Crystals that contain magnesium and their calculated density, elastic constant C44 and bulk modulus

The table below lists the density, elastic constant C44 and bulk modulus of 11 crystals that contain magnesium. All values were calculated with rigid-ion Morse in LAMMPS.

| crystal | structure | density (g/cm³) | C44 (GPa) | bulk modulus (GPa) |
|---|---|---|---|---|
| MgAl4CoO8 | F-43m | 4.0 | 122.2 | 209 |
| MgAl2O4 | spinel | 3.6 | 120.8 | 210 |
| SrMgTi2O6 | Fm-3m | 4.3 | 119.9 | 171 |
| MgZn3O4 | P4/mmm | 6.4 | 118.5 | 184 |
| Mg3SiO5 | P4/nmm | 3.1 | 92.8 | 146 |
| MgZnGe2O6 | R3 | 5.6 | 60.0 | 189 |
| Mg4SiGeO8 | P3m1 | 3.5 | 59.4 | 110 |
| Mg2TiSnO6 | R3 | 4.7 | 54.8 | 156 |
| Mg3ZnSi2Sn2O12 | R3 | 5.0 | 46.0 | 158 |
| Mg3ZnO4 | P3m1 | 3.5 | 32.1 | 128 |
| MgZn2O3 | P3m1 | 4.8 | 30.4 | 141 |

In most cases, a higher elastic constant C44 goes together with a higher bulk modulus. The trend does not hold for SrMgTi2O6 and MgZnGe2O6. Although SrMgTi2O6 has the higher elastic constant C44 of the two (119.9 GPa against 60.0 GPa), its bulk modulus is lower than that of MgZnGe2O6 (171 GPa against 189 GPa). For the 5 crystals that contain zinc, the mean elastic constant C44 comes to 57.4 GPa. The other crystals give a mean of 95.0 GPa.

It should be kept in mind that such calculations cannot tell whether every one of these crystals can actually be made. Some are known only on paper.